## Calculated formation energy, maximum zone-centre phonon frequency without LO shift and volume per atom for crystals that contain arsenic

Below are the formation energy, maximum zone-centre phonon frequency without LO shift and volume per atom for 12 crystals that contain arsenic. All values were calculated with LDA using CP2K 2026.2.

```
crystal,formation energy (eV/atom),"max. phonon at Γ, no LO shift (cm⁻¹)",volume per atom (Å³)
Cd2AsI (P3m1),-0.3070,219.26,32.0
GaIn3Sb2As2 (Pmm2),-0.1417,228.62,29.2
GaIn3BiAs3 (Amm2),-0.0980,218.54,28.4
AlSbAsP (P3m1),-0.0642,480.56,26.2
AlGaBiAs (I2_12_12_1),-0.1750,350.69,26.1
Al2SbAs (P3m1),-0.3054,361.61,25.3
Al3SbAs2 (Imm2),-0.3798,358.72,24.2
YAs (rock salt),-1.6610,196.07,23.0
AlAs (zinc blende),-0.5013,362.50,22.3
InBSbAs (Pmm2),0.3032,650.06,22.1
AlBSbAs (P3m1),0.3354,558.13,20.1
BAs (P6_3/mmc),0.4380,849.69,17.6
```

Looking at the volume per atom column, the largest value belongs to Cd2AsI (32.0 Å³) and the smallest to BAs (17.6 Å³). A larger volume per atom mostly goes with a lower maximum zone-centre phonon frequency without LO shift in this table. Against this tendency, AlSbAsP has a larger volume per atom than YAs (26.2 Å³ against 23.0 Å³) and still a higher maximum zone-centre phonon frequency without LO shift (480.56 cm⁻¹ against 196.07 cm⁻¹). Although AlAs and InBSbAs match closely in volume per atom, at 22.3 Å³ and 22.1 Å³, their maximum zone-centre phonon frequency without LO shift is clearly different, 362.50 cm⁻¹ against 650.06 cm⁻¹. Splitting the table, the 3 crystals that contain boron give a mean volume per atom of 19.9 Å³ and the remaining ones 26.3 Å³.